**Calculated density of states near the Fermi level, density, volume per atom and formation energy of crystals of space group R3m**

The table lists the density of states near the Fermi level, density, volume per atom and formation energy of 9 crystals of space group R3m. All values were calculated with PBE in Quantum ESPRESSO 7.5.

| crystal | DOS within 0.2 eV of the Fermi level (states/eV per atom) | density (g/cm³) | volume per atom (Å³) | formation energy (eV/atom) |
|---|---|---|---|---|
| GaAuAsP | 0.403 | 6.85 | 22.6 | -0.068 |
| Ga2SbP | 0.047 | 4.79 | 25.3 | -0.213 |
| InBP2 | 0.062 | 4.20 | 18.6 | 0.137 |
| Ti4VCN4 | 0.473 | 5.42 | 9.5 | -1.443 |
| SiSn | 0.110 | 4.38 | 27.8 | 0.175 |
| ZrHf3CN3 | 0.293 | 11.69 | 12.1 | -1.557 |
| HfTi3CN3 | 0.370 | 7.57 | 10.3 | -1.527 |
| Hf3C2 | 0.454 | 12.30 | 15.1 | -0.796 |
| ZrWMoC2 | 0.673 | 10.15 | 12.9 | -0.196 |

A higher formation energy usually goes with a larger volume per atom in this table. Compare InBP2 and Ga2SbP. InBP2 has the higher formation energy, 0.137 eV/atom against -0.213 eV/atom. Its volume per atom, 18.6 Å³, is still smaller than the 25.3 Å³ of Ga2SbP. Ti4VCN4 and ZrHf3CN3 are another exception. Ti4VCN4 has the higher formation energy, -1.443 eV/atom against -1.557 eV/atom. Yet its volume per atom is smaller, 9.5 Å³ against 12.1 Å³. Top of the range in volume per atom: SiSn, 27.8 Å³. Bottom: Ti4VCN4, 9.5 Å³. Among the 5 crystals that contain carbon, the mean volume per atom is 12.0 Å³. Among the others it is 23.6 Å³.

Volumes from PBE are usually slightly too large. So the densities are usually slightly too low.